Below are net spin moment per atom and density for 12 crystals that contain palladium. The values come from vdW-DF-cx calculations run in SIESTA. Not all of these crystals need be possible to make, and such calculations do not settle it. Some exist only on paper.

```
crystal    structure  net moment per atom (μB)  density (g/cm³)
CoNiPdPt        Pmmm                     0.830             13.5
FeNiPdPt        Pmmm                     1.158             13.1
MnNiPdPt        Pmmm                     1.167             12.9
FePd3     Cu3Au type                     1.066             11.1
CoPd            R-3m                     0.000             10.7
FeCoPdRh        Pmmm                     1.373             10.5
CoAgPdSn          Pm                     0.336             10.3
FeCoNiPd        Pmmm                     1.382              9.8
Co7Pd           Fmmm                     1.473              9.7
FeCoCuPd        Pmmm                     1.223              9.7
Fe3Pd     Cu3Au type                     2.083              9.2
MnFeCoPd        Pmmm                     2.149              8.9
```

2.149 μB for MnFeCoPd is the largest net spin moment per atom listed. The smallest is 0.000 μB, for CoPd. The table shows a tendency: a higher density goes mostly with a smaller net spin moment per atom. The tendency does not always hold. For MnNiPdPt, the density is higher than for CoAgPdSn (12.9 g/cm³ against 10.3 g/cm³), and still its net spin moment per atom is larger (1.167 μB against 0.336 μB). Averaged over the 7 crystals that contain iron, the net spin moment per atom comes to 1.491 μB. Over the others it comes to 0.761 μB.